In this round I calculated effective electron mass and effective hole mass for 10 crystals that contain sulfur using VASP with MS2, and I list the values here. All structures were relaxed beforehand with r2SCAN, and I kept them fixed for the calculations reported here. The column of mean atomic mass is derived from the formula of each crystal rather than calculated.

| crystal | structure | mean atomic mass (u) | electron mass (mₑ) | hole mass (mₑ) |
|---|---|---|---|---|
| Cu4SiGeS6 | P1 | 45.6 | 0.2 | 0.495 |
| K2VAgS4 | Fddd | 45.7 | 6.0 | 1.259 |
| K2As4S7 | C2/c | 46.3 | 1.6 | 1.665 |
| Ag2SbPS6 | Cm | 56.1 | 0.8 | 1.761 |
| Zn2SeS | Cm | 60.4 | 0.2 | 0.445 |
| Zn2SeS | P3m1 | 60.4 | 0.2 | 0.417 |
| Cd12TeSeS10 | P1 | 78.2 | 0.1 | 0.404 |
| Zn4Te2SeS | P3m1 | 78.5 | 0.1 | 0.305 |
| Cd2SeS | P3m1 | 84.0 | 0.1 | 0.374 |
| Ag3BiS3 | R3c | 89.8 | 0.4 | 0.471 |

On the whole, a larger effective hole mass is mostly found in the crystals whose effective electron mass is larger. The trend fails for K2VAgS4 and Ag2SbPS6. K2VAgS4 leads in effective electron mass, 6.0 mₑ to 0.8 mₑ, and yet its effective hole mass of 1.259 mₑ is smaller than the 1.761 mₑ of Ag2SbPS6. I split the table: the mean effective electron mass is 2.4 mₑ for the 3 crystals that contain silver and 0.4 mₑ for the remaining ones.